### Table of lattice parameter a and density for crystals with the fcc structure

We calculated the lattice parameter a and density of 15 crystals with the fcc structure. The method was revPBE, and the program was VASP. The results are in the table.

```
crystal,a (Å),density (g/cm³)
Ru,3.825,12.00
Ir,3.885,21.77
Sc,4.670,2.93
Au,4.181,17.90
Rb,7.365,1.42
As,4.282,6.34
Mo,4.019,9.82
Mn,3.521,8.36
Zn,3.978,6.90
Si,3.866,3.23
Sb,4.808,7.28
B,2.878,3.01
Hf,4.507,12.95
Cd,4.584,7.75
Tc,3.881,11.02
```

The largest lattice parameter a belonged to Rb. It came to 7.365 Å. The smallest belonged to B, at 2.878 Å. Lattice parameter a and density showed no clear relation in this table. Compare Ir with Si. Their lattice parameter a values were close, 3.885 Å and 3.866 Å. Their density values, 21.77 g/cm³ and 3.23 g/cm³, were clearly apart.